Listed below are 12 crystals of space group R3m with their band gaps, calculated in SIESTA at the PBEsol level. The calculations do not determine the mean atomic mass, which the formula gives. With PBEsol, calculated band gaps tend to fall short of measured ones.

```
crystal      mean atomic mass (u)  band gap (eV)
ScAlN2                      24.99          2.924
MgSc2O4                     25.46          2.903
Cs2TiBr3Cl3                 73.31          1.623
Al2Ga3P5                    41.80          1.368
InBN2                       38.41          0.864
Zn5Te3Se2                   86.76          0.613
AlInAs2                     72.91          0.552
WMoN                        97.93          0.000
In3Au2Sb                   143.36          0.000
PdSnSb2                    117.16          0.000
NbSi4Ge4C                   50.78          0.000
Fe2AsI                      78.38          0.000
```

As a tendency, the crystals with the higher mean atomic masses have the smaller band gaps. Compared with NbSi4Ge4C, Zn5Te3Se2 has a higher mean atomic mass (86.76 u against 50.78 u) but a band gap that is larger (0.613 eV against 0.000 eV). This pair runs against the tendency. The mean band gap is 1.615 eV among the 3 crystals that contain aluminium and 0.667 eV among the others.